## Minimum direct gap, ionisation energy and electron affinity of films with (100) faces

The table lists 10 films with (100) faces with their minimum direct gap, ionisation energy and electron affinity. All values were calculated with PBEsol in SIESTA. The structures used here come from an earlier relaxation with r2SCAN.

\begin{tabular}{lrrrrr}
\hline
crystal & crystal structure & film & minimum direct gap (eV) & ionisation energy (eV) & electron affinity (eV) \\
\hline
Mg5ZnO6(100) & C2/m & 12.7 Å & 3.66 & 4.9 & 1.485 \\
Sc2GeTe4(100) & I-4m2 & 8.7 Å & 0.66 & 4.7 & 4.135 \\
CaSO4(100) & Cmcm & 3.5 Å & 5.46 & 6.9 & 1.493 \\
SiC(100) & Pmma & 9.0 Å & 0.30 & 4.4 & 4.141 \\
Lu4S5O(100) & C2 & 19.6 Å & 2.36 & 5.4 & 3.064 \\
LaBC(100) & I4mm & 9.9 Å & 0.80 & 2.1 & 1.704 \\
HfO2(100) & Pca2\_1 & 7.8 Å & 4.05 & 7.0 & 2.975 \\
Si2Ge3Sn(100) & Pmn2\_1 & 8.1 Å, H-capped & 1.21 & 4.5 & 3.262 \\
CdBiS2Br(100) & C2/m & 13.3 Å & 0.89 & 5.0 & 4.206 \\
ZrSiGe2O8(100) & Cmmm & 9.3 Å & 0.97 & 6.9 & 5.919 \\
\hline
\end{tabular}

The table shows a trend. When the ionisation energy is higher, the minimum direct gap is mostly larger too. Among the departures from this tendency is ZrSiGe2O8(100). Its ionisation energy of 6.9 eV exceeds the 4.9 eV of Mg5ZnO6(100), whereas its minimum direct gap (0.97 eV) is smaller than the 3.66 eV found for Mg5ZnO6(100).

Split the table in two. The 5 crystals that contain oxygen have a mean ionisation energy of 6.2 eV. The remaining ones average 4.1 eV. The ionisation energy is almost equal for HfO2(100) (7.0 eV) and ZrSiGe2O8(100) (6.9 eV). The minimum direct gap is not: 4.05 eV for HfO2(100), 0.97 eV for ZrSiGe2O8(100). The ionisation energy ranges from 2.1 eV for LaBC(100) to 7.0 eV for HfO2(100).